For each of 16 crystals that contain cadmium, the table gives the formation energy and mean nearest-neighbour distance, computed with PBEsol using the VASP 6.6.1 code.

<table>
<tr><th>crystal</th><th>formation energy (eV/atom)</th><th>mean nearest-neighbour distance (Å)</th></tr>
<tr><td>Na2Cd3S4 (P-43m)</td><td>-0.7037</td><td>2.5885</td></tr>
<tr><td>CdHg4Se5 (R3m)</td><td>-0.2703</td><td>2.6548</td></tr>
<tr><td>Cd3BiP (Cmme)</td><td>0.1450</td><td>2.6961</td></tr>
<tr><td>K2Cd2O3 (P2_1/c)</td><td>-1.1645</td><td>2.3091</td></tr>
<tr><td>Cd4CCl4 (I4/mmm)</td><td>-0.3072</td><td>2.5565</td></tr>
<tr><td>Cd3Br4F2 (I4/mmm)</td><td>-1.2301</td><td>2.4194</td></tr>
<tr><td>Mg2Cd4Te5Se (Cm)</td><td>-0.5539</td><td>2.7313</td></tr>
<tr><td>Cd4SeS3 (Cm)</td><td>-0.6005</td><td>2.5396</td></tr>
<tr><td>Cd4TeSe3 (P3m1)</td><td>-0.5001</td><td>2.6580</td></tr>
<tr><td>CdPb3S4 (Pm-3m)</td><td>-0.4994</td><td>2.8956</td></tr>
<tr><td>ZnCdGe4O10 (Amm2)</td><td>-1.5626</td><td>1.8664</td></tr>
<tr><td>ZnCd2Hg3Te3S3 (Cm)</td><td>-0.2854</td><td>2.5230</td></tr>
<tr><td>Sr2InTlCd4 (R-3m)</td><td>-0.2540</td><td>3.2021</td></tr>
<tr><td>Cd3Pb9Te6Se4S2 (C2/m)</td><td>-0.4232</td><td>2.9926</td></tr>
<tr><td>ZnCdO2 (Cmmm)</td><td>-1.2155</td><td>2.0201</td></tr>
<tr><td>Al2Cd4AgIr (R3m)</td><td>-0.0223</td><td>2.6932</td></tr>
</table>

As a loose trend, the mean nearest-neighbour distance is larger in those crystals whose formation energy is higher. One pair that breaks the pattern is ZnCd2Hg3Te3S3 and Mg2Cd4Te5Se. Although ZnCd2Hg3Te3S3 has a higher formation energy (-0.2854 eV/atom, compared with -0.5539 eV/atom for Mg2Cd4Te5Se), its mean nearest-neighbour distance is smaller (2.5230 Å, compared with 2.7313 Å). The formation energy spans the range from -1.5626 eV/atom for ZnCdGe4O10 to 0.1450 eV/atom for Cd3BiP.